Crystals of space group Pm that contain nitrogen and their minimum direct gaps

SIESTA calculations with PBEsol supplied the minimum direct gaps of the 11 crystals of space group Pm that contain nitrogen tabulated below. The crystal structures had been relaxed with PBE before these calculations. Mean atomic masses in the table come directly from the formulas, not from the calculations.

| crystal | minimum direct gap (eV) | mean atomic mass (u) |
|---|---|---|
| ScAl2BN4 | 3.222 | 21 |
| Al2BAsN4 | 2.360 | 24 |
| Si2GeN4 | 3.582 | 26 |
| ScAlGa2N4 | 2.643 | 33 |
| YAlGa2N4 | 1.968 | 39 |
| Al3In2As3N8 | 0.703 | 40 |
| Si2GeSn3N8 | 1.013 | 43 |
| Y4Ga3BN8 | 0.530 | 43 |
| GeSn2N4 | 0.294 | 52 |
| AlIn3N4 | 0.350 | 53 |
| Hf2GeN4 | 1.250 | 69 |

A larger minimum direct gap goes, on the whole, with a lower mean atomic mass. Against the trend, Hf2GeN4 combines a larger minimum direct gap than Y4Ga3BN8 (1.250 eV versus 0.530 eV) with a higher mean atomic mass (69 u versus 43 u). The minimum direct gap ranges from 0.294 eV for GeSn2N4 to 3.582 eV for Si2GeN4.